# Volume per atom, formation energy, minimum optical phonon frequency and maximum zone-centre phonon frequency without LO shift: values for crystals of four elements

Listed here are 13 crystals of four elements with their volume per atom, formation energy, minimum optical phonon frequency and maximum zone-centre phonon frequency without LO shift. The values were calculated with MACE-MPA-0, using MACE.

| crystal | volume per atom (Å³) | formation energy (eV/atom) | min. optical phonon at Γ (cm⁻¹) | max. phonon at Γ, no LO shift (cm⁻¹) |
|---|---|---|---|---|
| Hg6TeSe3S2 (P3m1) | 30.8 | -0.169 | 15 | 227 |
| CdGeTeSe (R3m) | 26.7 | -0.276 | 37 | 156 |
| ScCdS2Cl (P2/m) | 24.6 | -1.155 | -96 | 369 |
| CuAgBi2O4 (P-6m2) | 18.2 | -0.954 | 21 | 587 |
| SrLi4CS (P-6m2) | 18.1 | -0.073 | -64 | 542 |
| HfNbSi2Ge2 (C2) | 16.2 | -0.431 | 105 | 309 |
| La2Ti2TeO5 (P4/mmm) | 16.0 | -2.668 | -134 | 628 |
| Ba3NbRhO7 (I4mm) | 15.6 | -2.476 | -67 | 618 |
| CaHf2PbO6 (R3m) | 14.4 | -3.089 | -164 | 791 |
| HfCd2SnO6 (P4/m) | 12.9 | -2.029 | -102 | 718 |
| LaSc6AlN8 (Pmm2) | 12.1 | -1.643 | -226 | 630 |
| HfTi2Nb2N5 (R3m) | 10.5 | -1.461 | 77 | 544 |
| ScIn2B3N6 (P31m) | 10.3 | -0.220 | -167 | 999 |

A higher maximum zone-centre phonon frequency without LO shift generally goes with a smaller volume per atom in this table, with some exceptions. The tendency does not hold for La2Ti2TeO5 and HfTi2Nb2N5. With a maximum zone-centre phonon frequency without LO shift of 628 cm⁻¹, La2Ti2TeO5 exceeds HfTi2Nb2N5 (544 cm⁻¹), while its volume per atom of 16.0 Å³ is larger than the 10.5 Å³ of HfTi2Nb2N5. Averaged over the 3 crystals that contain sulfur, the volume per atom is 24.5 Å³. The remaining crystals average 15.3 Å³. No crystal in the table exceeds the volume per atom of Hg6TeSe3S2, which is 30.8 Å³, and none falls below that of ScIn2B3N6, which is 10.3 Å³. The phonon frequencies are tabulated with imaginary values shown as negative. A structure with a negative entry is not stable in this form.